**Elastic constant C11, band gap and elastic constant C13 across crystals of three elements**

For this table we took 8 crystals of three elements and ran PBEsol calculations in the unnamed code to get their elastic constant C11, band gap and elastic constant C13.

```json
[
  {"crystal": "AsH4F", "structure": "P6_3mc", "C11 (GPa)": 2, "band gap (eV)": 5.0, "C13 (GPa)": 2},
  {"crystal": "Ga2InP3", "structure": "P6_3mc", "C11 (GPa)": 136, "band gap (eV)": 0.9, "C13 (GPa)": 37},
  {"crystal": "CaZnO2", "structure": "P3m1", "C11 (GPa)": 136, "band gap (eV)": 1.4, "C13 (GPa)": 85},
  {"crystal": "AgBS2", "structure": "I-42d", "C11 (GPa)": 154, "band gap (eV)": 1.8, "C13 (GPa)": 88},
  {"crystal": "Cu2AgPt", "structure": "I-4m2", "C11 (GPa)": 194, "band gap (eV)": 0.0, "C13 (GPa)": 160},
  {"crystal": "MoSiAs", "structure": "P4/nmm", "C11 (GPa)": 249, "band gap (eV)": 0.0, "C13 (GPa)": 120},
  {"crystal": "Ti2Si3C5", "structure": "P3m1", "C11 (GPa)": 366, "band gap (eV)": 1.2, "C13 (GPa)": 116},
  {"crystal": "TaNbC2", "structure": "P4/nmm", "C11 (GPa)": 611, "band gap (eV)": 0.0, "C13 (GPa)": 124}
]
```

As a tendency rather than a strict rule, the crystals with the higher elastic constants C13 had the smaller band gaps. One exception was AgBS2 against Ga2InP3. AgBS2 had the higher elastic constant C13 (88 GPa against 37 GPa), yet its band gap was larger, 1.8 eV against 0.9 eV.